### Computed elastic constant C44 and shear modulus for crystals of two elements

Here we have 12 crystals of two elements, and for each one the table lists the elastic constant C44 and shear modulus, all calculated with MACE-MPA-0 in MACE 0.3.16.

\begin{tabular}{lrrr}
\hline
crystal & structure & C44 (GPa) & shear modulus (GPa) \\
\hline
Ti5Ir3 & P4/mmm & 90 & 72 \\
NbPt3 & P6\_3/mmc & 80 & 100 \\
AsSe & rock salt & 7 & 22 \\
MnW3 & R-3m & 127 & 125 \\
PrCd3 & Fm-3m & 27 & 22 \\
V8Au & I4/mmm & 45 & 50 \\
Li9Si4 & P6\_3/mmc & 20 & 28 \\
Si7Sn3 & R3m & 29 & 32 \\
CoAg3 & P-6m2 & 25 & 33 \\
MoSb & CsCl type & 70 & 83 \\
Ru7Si4 & P-6m2 & 55 & 51 \\
CuRh & WC type & 58 & 73 \\
\hline
\end{tabular}

Most of the time, the crystal with the higher elastic constant C44 is also the one with the higher shear modulus. One exception is Ti5Ir3 against MoSb: Ti5Ir3 has the higher elastic constant C44 (90 GPa against 70 GPa), yet its shear modulus is lower, 72 GPa against 83 GPa. If we look down the elastic constant C44 column, MnW3 has the highest elastic constant C44, 127 GPa, while AsSe has the lowest elastic constant C44, 7 GPa.